The following values of band gap and effective hole mass were obtained by calculation for 13 crystals with the zinc-blende structure. All calculations used PW91 as implemented in FLEUR. Before these calculations, the structures were relaxed with PBEsol, which is not the method used here.

| crystal | band gap (eV) | hole mass (mₑ) |
|---|---|---|
| BN | 4.5 | 0.524 |
| BeSe | 2.6 | 0.360 |
| ZnS | 2.2 | 0.369 |
| BeTe | 2.0 | 0.282 |
| AlP | 1.6 | 0.354 |
| GaP | 1.6 | 0.210 |
| SiC | 1.4 | 0.501 |
| AlSb | 1.2 | 0.179 |
| SnC | 0.8 | 0.175 |
| CdTe | 0.7 | 0.147 |
| InP | 0.6 | 0.122 |
| CdSe | 0.6 | 0.150 |
| GaAs | 0.4 | 0.067 |

Among these crystals the effective hole mass is largest for BN (0.524 mₑ) and smallest for GaAs (0.067 mₑ). The data show that a larger band gap is usually found alongside a larger effective hole mass.

Against the tendency, SiC shows a larger effective hole mass than BeTe (0.501 mₑ against 0.282 mₑ) together with a smaller band gap (1.4 eV against 2.0 eV). The effective hole mass drops at each step of the series AlP 0.354 mₑ, GaP 0.210 mₑ, InP 0.122 mₑ, in which one element descends its group.